## Overview of formation energy, density and lattice parameter a for crystals of space group P6_3mc

Below are 9 crystals of space group P6_3mc with their formation energy, density and lattice parameter a. All values were calculated with WC in GPAW.

| crystal | formation energy (eV/atom) | density (g/cm³) | a (Å) |
|---|---|---|---|
| ZnHgS2 | -0.48 | 6.2 | 3.949 |
| LiZnSb | -0.38 | 5.4 | 4.399 |
| LiBeSb | -0.29 | 4.6 | 4.149 |
| HgPbTe2 | -0.10 | 6.9 | 4.588 |
| MgHgS2 | -0.81 | 5.0 | 4.097 |
| KHgSb | -0.29 | 5.2 | 4.821 |
| HgZnTe2 | -0.26 | 7.0 | 4.439 |
| LiCdSb | -0.35 | 5.7 | 4.643 |
| CdHgS2 | -0.42 | 6.2 | 4.148 |

If you compare two crystals, the one with the higher formation energy usually has the larger lattice parameter a as well. HgPbTe2 has a higher formation energy than KHgSb (-0.10 eV/atom against -0.29 eV/atom), but its lattice parameter a, 4.588 Å, is smaller than that of KHgSb, 4.821 Å. There's a further case with HgZnTe2 and LiCdSb. Of the two, HgZnTe2 has the higher formation energy, -0.26 eV/atom compared with -0.35 eV/atom, but its lattice parameter a of 4.439 Å is smaller than the 4.643 Å of LiCdSb. Averaged over the 3 crystals that contain sulfur, the lattice parameter a is 4.065 Å. For the others it is 4.506 Å. The lattice parameter a ranges from 3.949 Å for ZnHgS2 up to 4.821 Å for KHgSb.